# Table of maximum atomic spin moment and maximum gap near the Fermi level for point defects in crystals that contain oxygen

Calculated quantities: maximum atomic spin moment and maximum gap near the Fermi level. Set: 12 point defects in crystals that contain oxygen. Method: r2SCAN+D4. Program: the unnamed code. Structural relaxation was performed separately, with r2SCAN.

```
crystal    crystal structure                                      defect  max. spin moment of an atom (μB)  max. gap near the Fermi level (eV)
NaCNO                    R3m                Na vacancy, cell of 51 atoms                             0.040                                5.05
Li2PNO2               Cmc2_1                                     12.5% C                             0.370                                4.04
CaO2                    C2/c                  Na-doped, cell of 54 atoms                             0.099                                3.52
AlGa3O6                   R3  Ga vacancy (site 2 of 3), cell of 39 atoms                             0.565                                3.36
MgZnO2                  C2/m  Zn vacancy (site 1 of 2), cell of 23 atoms                             0.230                                3.04
Al2GaInO6                 R3                Ga vacancy, cell of 39 atoms                             0.582                                3.03
CsIO3                    R3m                   N-doped, cell of 45 atoms                             0.631                                1.79
Mg2ZnO3                P-3m1                  Cu-doped, cell of 48 atoms                             0.620                                1.77
Mg2Zn5O7                 R3m  Zn vacancy (site 3 of 5), cell of 41 atoms                             0.356                                1.48
LiNO3                   R-3c            N interstitial, cell of 31 atoms                             0.193                                1.35
InGaZnO4                 R3m                  Hg-doped, cell of 28 atoms                             0.178                                1.14
Zn2CdO3               Cmc2_1                Cd vacancy, cell of 23 atoms                             0.481                                0.75
```

Maximum atomic spin moment and maximum gap near the Fermi level do not follow each other in any evident way here. The 3 crystals that contain nitrogen have a mean maximum atomic spin moment of 0.201 μB. The others have a mean of 0.416 μB. The largest maximum atomic spin moment in the table belongs to N-doped CsIO3 (0.631 μB), the smallest to the Na vacancy in NaCNO (0.040 μB).